### Computed mean nearest-neighbour distance, band gap and electron affinity for films that contain oxygen

For 8 films that contain oxygen I ran PBE calculations in VASP to get the mean nearest-neighbour distance, band gap and electron affinity. The values are in the table.

```
crystal      crystal structure    film  mean nearest-neighbour distance (Å)  band gap (eV)  electron affinity (eV)
In2O3(0001)               R-3c   4.9 Å                                2.053           1.14                   4.484
LaInO3(001)               Pnma  11.5 Å                                2.213           2.06                   3.420
NbBiO4(010)               P2/c  17.2 Å                                1.987           2.41                   4.490
NaNO2(010)                Imm2   5.5 Å                                1.536           2.59                   3.797
ZnBeO2(110)              I-42d   7.6 Å                                1.692           2.59                   3.640
Li2O(110)         antifluorite  14.7 Å                                1.975           3.45                   1.429
La2O3(0001)              P-3m1   6.2 Å                                2.433           3.84                   1.765
LiBO2(110)               I-42d   6.0 Å                                1.536           5.35                   1.075
```

I get the smallest electron affinity for LiBO2(110) (1.075 eV) and the largest electron affinity for NbBiO4(010) (4.490 eV). As a rough rule, a larger band gap comes with a smaller electron affinity in these crystals. One exception is NaNO2(010): its band gap is larger than that of LaInO3(001) (2.59 eV against 2.06 eV), yet its electron affinity is larger (3.797 eV against 3.420 eV).